# Crystals that contain titanium: calculated density and mean nearest-neighbour distance

This table contains 10 crystals that contain titanium. Their density and mean nearest-neighbour distance were computed in VASP 6.6.1 with optB88-vdW.

| crystal | structure | density (g/cm³) | mean nearest-neighbour distance (Å) |
|---|---|---|---|
| BaSrTi2O6 | Pmm2 | 5.47 | 2.092 |
| Sr2TiSnO6 | I4/m | 5.67 | 2.109 |
| Ba2TiSnO6 | P4/mmm | 6.48 | 2.187 |
| TiVSi4 | F222 | 4.29 | 2.506 |
| TiPdGe | half-Heusler | 7.12 | 2.581 |
| TiPtGe | half-Heusler | 9.72 | 2.596 |
| TiSi | Cmmm | 4.29 | 2.635 |
| Ti3Mo5 | Im-3m | 8.26 | 2.730 |
| Ti2Ta | P3m1 | 8.86 | 2.744 |
| TiAl2Ag | P3m1 | 5.19 | 2.818 |

The largest mean nearest-neighbour distance in the table is found for TiAl2Ag (2.818 Å), the smallest for BaSrTi2O6 (2.092 Å). Across these crystals, the density gives no clear indication of the mean nearest-neighbour distance.